Calculated density of states near the Fermi level and mean nearest-neighbour distance of crystals that contain indium

Calculations with PBE+D3(BJ) in the unnamed code supply the density of states near the Fermi level and mean nearest-neighbour distance of the 8 crystals that contain indium shown below. The mean atomic mass given in the table is determined by the composition alone and does not derive from the calculations.

```
crystal      structure  DOS within 0.2 eV of the Fermi level (states/eV per atom)  mean nearest-neighbour distance (Å)  mean atomic mass (u)
InCuCl2F2         P4mm                                                      0.223                               2.2716                    48
InS          rock salt                                                      0.491                               2.8106                    73
In2SeS2          P-3m1                                                      0.354                               2.4980                    75
InAgBr4           P3m1                                                      0.934                               2.8248                    90
In2TeSeS           R3m                                                      0.209                               2.7210                    94
InAuS2            P3m1                                                      0.178                               2.4695                    94
InSe       zinc blende                                                      0.594                               2.8165                    97
InAuBr4           P3m1                                                      1.126                               2.8274                   105
```

A tendency is apparent: the density of states near the Fermi level is mostly higher in those crystals where the mean nearest-neighbour distance is larger. Compare In2TeSeS and InCuCl2F2: the mean nearest-neighbour distance is larger for In2TeSeS (2.7210 Å against 2.2716 Å), whereas the density of states near the Fermi level of In2TeSeS is lower (0.209 states/eV per atom against 0.223 states/eV per atom). This does not follow the tendency. InS and InAuBr4 have nearly the same mean nearest-neighbour distance (2.8106 Å and 2.8274 Å) but clearly different values of density of states near the Fermi level (0.491 states/eV per atom and 1.126 states/eV per atom). At the upper end of the range in density of states near the Fermi level stands InAuBr4, with 1.126 states/eV per atom. At the lower end stands InAuS2, with 0.178 states/eV per atom.